All 11 point defects in crystals that contain iron in the table were calculated in VASP 6.6.1 with PBEsol, and the defect formation energy, outward shift of the neighbours and maximum shift of a host atom given are the resulting values.

| crystal | crystal structure | defect | defect formation energy (eV) | mean outward shift of neighbours (Å) | max. shift of a host atom (Å) |
|---|---|---|---|---|---|
| Fe3Co3O8 | R-3m | Fe-on-Co antisite (6-fold site), cell of 28 atoms | -0.2 | 0.010 | 0.028 |
| Fe2Ni3Pt3 | P-4m2 | Ni-on-Fe antisite (next to 4 Ni and 8 Pt), −2% biaxial strain in the (001) plane, cell of 32 atoms | 0.1 | 0.003 | 0.014 |
| FeCo2Si | Heusler | Fe vacancy, cell of 31 atoms | 0.4 | 0.002 | 0.044 |
| FeRu2Sn | Heusler | Ru vacancy, cell of 31 atoms | 0.5 | -0.086 | 0.161 |
| BaAl9FeNi | P-6m2 | Fe-on-Al antisite (next to 8 Al and 2 Fe), cell of 24 atoms | 1.3 | -0.042 | 0.095 |
| Fe6NiPt | P4/mmm | Ni vacancy, cell of 31 atoms | 1.7 | -0.080 | 0.086 |
| Mn2FeSe2S | P3m1 | Se vacancy (next to 3 Fe and 3 Mn), cell of 23 atoms | 2.1 | 0.068 | 0.504 |
| MnFe3 | P4/mmm | Mn vacancy, cell of 31 atoms | 2.3 | -0.055 | 0.056 |
| NbFeB | P-62m | Fe vacancy, cell of 26 atoms | 2.5 | -0.006 | 0.105 |
| AlFeBi2O6 | R3 | Fe vacancy, cell of 39 atoms | 3.4 | 0.134 | 0.315 |
| Mn2FeSi | Heusler | Si vacancy, cell of 31 atoms | 4.2 | -0.090 | 0.090 |

Across these crystals, the outward shift of the neighbours and the defect formation energy do not appear to be related in any obvious way.